# Poisson's ratio, density, elastic constant C33 and Debye temperature of crystals that contain boron

The table below lists the Poisson's ratio, density, elastic constant C33 and Debye temperature of 9 crystals that contain boron, calculated with PET-OMAD-S in UPET.

```
crystal     structure  Poisson's ratio  density (g/cm³)  C33 (GPa)  elastic Debye temperature (K)
GaCu2BTe4         I-4             0.30             6.20      87.69                          252.3
Ta6Si2B         P-62m             0.28            14.05     318.04                          370.9
Ti3Ta3Si2B      P-62m             0.27             9.39     245.42                          428.5
HfTiB2           R-3m             0.28             8.21     201.47                          440.1
B5Sb4As           R3m             0.22             6.03     223.47                          441.5
YRu3B2         P6/mmm             0.31             8.92     381.12                          469.9
Al5B2P7           R3m             0.28             2.48     210.13                          563.4
Cr2B           I4/mcm             0.24             6.97     432.63                          782.6
GaBN2            P3m1             0.27             5.25     646.08                          800.0
```

On the whole, Debye temperature increases along with elastic constant C33: where the elastic constant C33 is higher, the Debye temperature is usually higher too. A counterexample is given by Ta6Si2B and Al5B2P7. Although Ta6Si2B has the higher elastic constant C33 (318.04 GPa against 210.13 GPa), a lower Debye temperature is obtained for it (370.9 K against 563.4 K). In terms of elastic constant C33, GaBN2 comes out on top with 646.08 GPa, and GaCu2BTe4 at the bottom with 87.69 GPa.